Elastic constant C13 and mean nearest-neighbour distance of crystals that contain aluminium: calculated values

Calculated values of the elastic constant C13 and mean nearest-neighbour distance are reported here for 11 crystals that contain aluminium. All calculations were carried out in UPET at the PET-OMat-S level.

<table>
<tr><th>crystal</th><th>C13 (GPa)</th><th>mean nearest-neighbour distance (Å)</th></tr>
<tr><td>YbAl2Sb2 (P-3m1)</td><td>32.9</td><td>2.873</td></tr>
<tr><td>Ti2Al3 (R-3m)</td><td>39.7</td><td>2.833</td></tr>
<tr><td>TaAl10W (P312)</td><td>64.6</td><td>2.771</td></tr>
<tr><td>NbAl2Co (P4/mmm)</td><td>118.9</td><td>2.739</td></tr>
<tr><td>Al2RhMo (P4/mmm)</td><td>141.2</td><td>2.663</td></tr>
<tr><td>Al3NiPtIr (P4mm)</td><td>165.5</td><td>2.574</td></tr>
<tr><td>Al4As3P (P6_3mc)</td><td>31.4</td><td>2.423</td></tr>
<tr><td>Al3GaS6 (R3)</td><td>52.5</td><td>2.400</td></tr>
<tr><td>Al4SeC2S (I-4)</td><td>80.0</td><td>2.092</td></tr>
<tr><td>Al2CS (P3m1)</td><td>27.5</td><td>2.047</td></tr>
<tr><td>ScAlGa3InN6 (R3)</td><td>93.0</td><td>1.967</td></tr>
</table>

Of all entries, Al3NiPtIr has the highest elastic constant C13, at 165.5 GPa, while Al2CS has the lowest, at 27.5 GPa. No consistent trend of the elastic constant C13 with the mean nearest-neighbour distance could be identified in the table.